Listed below are 14 crystals of four elements with their net spin moment per atom, density of states near the Fermi level and degree of spin polarisation near the Fermi level. These are calculated values, obtained with LAK in VASP 6.6.1. Unlike the other columns, the mean atomic mass is taken from the formula rather than from the calculations.

```
crystal             net moment per atom (μB)  DOS within 0.2 eV of the Fermi level (states/eV per atom)  mean atomic mass (u)  degree of spin polarisation (%)
NdAuIrSi3 (P-6m2)                       0.59                                                        0.9                102.95                               63
NaNdZr2O6 (Fm-3m)                       0.30                                                        0.8                 44.57                               94
CaY2CrO6 (R-3)                          0.20                                                        0.5                 36.59                              100
Ba2CoMoO6 (Fm-3m)                       0.30                                                        0.5                 52.55                              100
Sr2HfFeO6 (Fm-3m)                       0.20                                                        0.4                 50.56                              100
Sr2ZrFeO6 (Fm-3m)                       0.20                                                        0.4                 41.83                              100
Hf3VCN3 (Amm2)                          0.25                                                        0.3                 80.06                               18
BaSrRu2O6 (P4/mmm)                      0.42                                                        0.3                 52.31                               66
SrCaRu2O6 (Fm-3m)                       0.41                                                        0.3                 42.58                               69
Ba2RuSnO6 (P4/mmm)                      0.22                                                        0.2                 59.04                               81
Ba2TaRuO6 (P4/mmm)                      0.10                                                        0.2                 65.27                               86
Sr2FeSnO6 (Fm-3m)                       0.40                                                        0.1                 44.58                               99
TiCrCN (P4/mmm)                         0.73                                                        0.1                 31.47                               17
Ba2TaFeO6 (P4/mmm)                      0.50                                                        0.1                 60.74                               46
```

Crystals with a higher degree of spin polarisation near the Fermi level tend, on the whole, to have a smaller net spin moment per atom. An exception can be seen in Ba2CoMoO6, whose degree of spin polarisation near the Fermi level (100 %) is higher than that of Ba2TaRuO6 (86 %), while its net spin moment per atom (0.30 μB) is larger than that of Ba2TaRuO6 (0.10 μB). The net spin moment per atom is largest for TiCrCN and smallest for Ba2TaRuO6, at 0.73 μB and 0.10 μB. Of the crystals in the table, 11 contain oxygen. Their mean net spin moment per atom is 0.30 μB, while that of the others is 0.52 μB.